We look at 15 crystals that contain nitrogen. The table gives their minimum direct gaps. The values were calculated in VASP with G0W0@PBE. Before these calculations, the structures had been relaxed with PBE. The mean atomic mass does not come from the calculations. It is found from the formula alone.

\begin{tabular}{lrrr}
\hline
crystal & structure & mean atomic mass (u) & minimum direct gap (eV) \\
\hline
ScInAsN & P3m1 & 62 & 0.68 \\
Ga2InN3 & Imm2 & 49 & 1.17 \\
YGaN2 & R-3m & 47 & 2.45 \\
RbScZnN2 & P-4m2 & 45 & 2.66 \\
YGa3N4 & Pm & 44 & 2.19 \\
YSc2InN4 & Pmm2 & 44 & 1.39 \\
Al3GaIn2N6 & P3m1 & 39 & 1.91 \\
InP2N3 & Cm & 36 & 1.40 \\
AlGa2N3 & P-3m1 & 35 & 3.47 \\
Sc2GaN3 & I4/mmm & 34 & 1.56 \\
ScAl2GaN4 & P4mm & 28 & 1.99 \\
GaAl3N4 & Pm & 26 & 4.82 \\
Ca2HN & P-3m1 & 24 & 2.64 \\
AlN & NiAs type & 20 & 6.49 \\
Al3BN4 & Pm & 18 & 5.78 \\
\hline
\end{tabular}

- As a rule, the mean atomic mass is lower in the crystals whose minimum direct gap is larger. The rule is not strict.
- Not every pair follows the trend. Take RbScZnN2 and Sc2GaN3, with a minimum direct gap of 2.66 eV and 1.56 eV. The mean atomic mass values are 45 u and 34 u. So the mean atomic mass of RbScZnN2 is higher, against the trend.
- AlN has the largest minimum direct gap in the table, 6.49 eV. The smallest minimum direct gap belongs to ScInAsN, with 0.68 eV.